**Densities of states near the Fermi level for crystals of three elements**

The table below lists the densities of states near the Fermi level of 10 crystals of three elements, calculated at the LDA level with FLEUR. The geometries used here are those obtained from an earlier relaxation with PBE. Mean atomic mass is included for reference. It is set by the formula and is not a calculated quantity.

| crystal | DOS within 0.2 eV of the Fermi level (states/eV per atom) | mean atomic mass (u) |
|---|---|---|
| Al4RhRu3 (Im-3m) | 0.712 | 64 |
| NbReSi (P-62m) | 0.704 | 102 |
| Nb2GaC (P6_3/mmc) | 0.440 | 67 |
| In4Sb3N (P-43m) | 0.407 | 105 |
| Ta2NbSi6 (C222) | 0.376 | 69 |
| YAl2Si2 (P-3m1) | 0.330 | 40 |
| MgCdAg2 (P4/mmm) | 0.262 | 88 |
| Zn2CuAu (Heusler) | 0.245 | 98 |
| Si3Ge4Pb (P3m1) | 0.152 | 73 |
| Ga2PN (P3m1) | 0.091 | 46 |

No clear trend links density of states near the Fermi level with mean atomic mass across these crystals. The density of states near the Fermi level hardly differs between Al4RhRu3 and NbReSi (0.712 states/eV per atom, 0.704 states/eV per atom), whereas the mean atomic mass does (64 u, 102 u). Splitting the table, the 3 crystals that contain niobium give a mean density of states near the Fermi level of 0.507 states/eV per atom and the others 0.314 states/eV per atom. The highest density of states near the Fermi level belongs to Al4RhRu3 (0.712 states/eV per atom) and the lowest to Ga2PN (0.091 states/eV per atom).